## Calculated values for crystals that contain nickel: longitudinal speed of sound, elastic constant C44, Poisson's ratio and transverse speed of sound

The table that follows gives calculated values of longitudinal speed of sound, elastic constant C44, Poisson's ratio and transverse speed of sound for 18 crystals that contain nickel. All calculations were run in LAMMPS with MEAM.

| crystal | structure | longitudinal speed of sound (km/s) | C44 (GPa) | Poisson's ratio | transverse speed of sound (km/s) |
|---|---|---|---|---|---|
| Fe7Ni2 | P-31m | 5.484 | 42.2 | 0.37 | 2.513 |
| MnNi3 | Cu3Au type | 5.638 | 93.5 | 0.32 | 2.896 |
| TiNi | CsCl type | 5.676 | 81.3 | 0.32 | 2.897 |
| MnNi4 | I4/mmm | 5.703 | 100.7 | 0.31 | 3.012 |
| Fe2CoNi2 | R-3m | 5.824 | 55.4 | 0.34 | 2.875 |
| MnCoNi6 | P4/mmm | 5.827 | 109.9 | 0.31 | 3.070 |
| MnCo4Ni3 | P-4m2 | 5.851 | 94.2 | 0.32 | 3.024 |
| MnFeCo3Ni3 | P-4m2 | 5.868 | 92.2 | 0.32 | 3.035 |
| Fe3Co2Ni | P-3m1 | 5.938 | 57.5 | 0.36 | 2.812 |
| FeCo2Ni | P3m1 | 5.975 | 70.0 | 0.32 | 3.067 |
| Fe2Co7Ni | P3m1 | 6.029 | 75.0 | 0.32 | 3.097 |
| CoNi3 | R-3m | 6.067 | 81.3 | 0.30 | 3.231 |
| FeCo4Ni3 | P3m1 | 6.091 | 77.3 | 0.32 | 3.163 |
| Co7Ni | Fm-3m | 6.135 | 108.1 | 0.31 | 3.234 |
| Co3Ni | Cu3Au type | 6.204 | 120.3 | 0.30 | 3.328 |
| FeCo2Ni | P4/mmm | 6.229 | 122.3 | 0.32 | 3.228 |
| AlNi | CsCl type | 6.537 | 122.8 | 0.30 | 3.480 |
| Al5CoNi4 | P4/mmm | 6.619 | 118.2 | 0.29 | 3.617 |

Broadly speaking, elastic constant C44 and Poisson's ratio move in opposite directions: the crystals whose elastic constant C44 is higher mostly show a lower Poisson's ratio. Counter to this trend, the elastic constant C44 of FeCo2Ni (P4/mmm) (122.3 GPa) is higher than that of CoNi3 (81.3 GPa), and yet the Poisson's ratio of FeCo2Ni (P4/mmm) (0.32) is higher than that of CoNi3 (0.30).